## Crystals of space group P3m1 that contain germanium: calculated minimum optical phonon frequency, Poisson's ratio, Debye temperature and lattice parameter a

For 7 crystals of space group P3m1 that contain germanium, the minimum optical phonon frequency, Poisson's ratio, Debye temperature and lattice parameter a were determined by calculation. The method was PBE and the code was VASP 6.6.1.

| crystal | min. optical phonon at Γ (cm⁻¹) | Poisson's ratio | elastic Debye temperature (K) | a (Å) |
|---|---|---|---|---|
| Si7GeC8 | 98 | 0.16 | 1061 | 3.11 |
| MgGeN2 | 157 | 0.27 | 585 | 3.24 |
| TaNbGe | 127 | 0.40 | 231 | 3.34 |
| ZrWGe | 127 | 0.39 | 232 | 3.36 |
| ZrHfGeO6 | 36 | 0.35 | 472 | 3.55 |
| Si3Ge | 89 | 0.21 | 521 | 3.89 |
| Si5Ge | 60 | 0.21 | 554 | 3.90 |

Of the crystals considered, TaNbGe has the highest Poisson's ratio, at 0.40, whereas Si7GeC8 has the lowest, at 0.16. In broad terms, the Debye temperature tends to be lower where the Poisson's ratio is higher.

MgGeN2 and Si3Ge run counter to this tendency. The Poisson's ratio of MgGeN2 (0.27) exceeds that of Si3Ge (0.21), whereas the Debye temperature of MgGeN2 (585 K) is higher than that of Si3Ge (521 K). Among the 3 crystals that contain silicon, the mean Poisson's ratio is 0.19. The remaining crystals have a mean of 0.35.